# Net spin moment per atom, density and volume per atom across a set of crystals of two elements

Calculated with vdW-DF-C09 in SIESTA 5.4.2, the net spin moment per atom, density and volume per atom of 8 crystals of two elements are collected in the table below.

| crystal | net moment per atom (μB) | density (g/cm³) | volume per atom (Å³) |
|---|---|---|---|
| CrSb2 (Pnnm) | 0.674 | 7.468 | 21.902 |
| NiCl2 (R-3m) | 0.667 | 3.831 | 18.722 |
| MnCl2 (R-3m) | 1.667 | 3.224 | 21.604 |
| Fe4N (Pm-3m) | 1.716 | 7.656 | 10.298 |
| MnCo (WC type) | 0.000 | 9.380 | 10.079 |
| MnNi (Amm2) | 0.000 | 8.864 | 10.644 |
| MnTe (NiAs type) | 1.962 | 7.018 | 21.594 |
| VTe2 (CdI2 type) | 0.341 | 6.813 | 24.871 |

In general, a higher density goes with a smaller volume per atom in this table. An exception is CrSb2 against NiCl2: CrSb2 has the higher density of the two (7.468 g/cm³ against 3.831 g/cm³), yet its volume per atom of 21.902 Å³ is larger than that of NiCl2 (18.722 Å³). For CrSb2, the mean atomic mass is 99 u, while for NiCl2 it is 43 u. That difference makes CrSb2 the denser of the two despite its larger volume per atom. A further case runs counter to this pattern. Of the two, VTe2 has the higher density (6.813 g/cm³, against 3.224 g/cm³ for MnCl2), and still its volume per atom is larger, with 24.871 Å³ compared with 21.604 Å³. Heavier atoms explain the result. With a mean atomic mass of 102 u against 42 u for MnCl2, VTe2 is denser even though each atom takes up more room. Among these crystals, MnCo has the highest density, at 9.380 g/cm³, while MnCl2 has the lowest, at 3.224 g/cm³.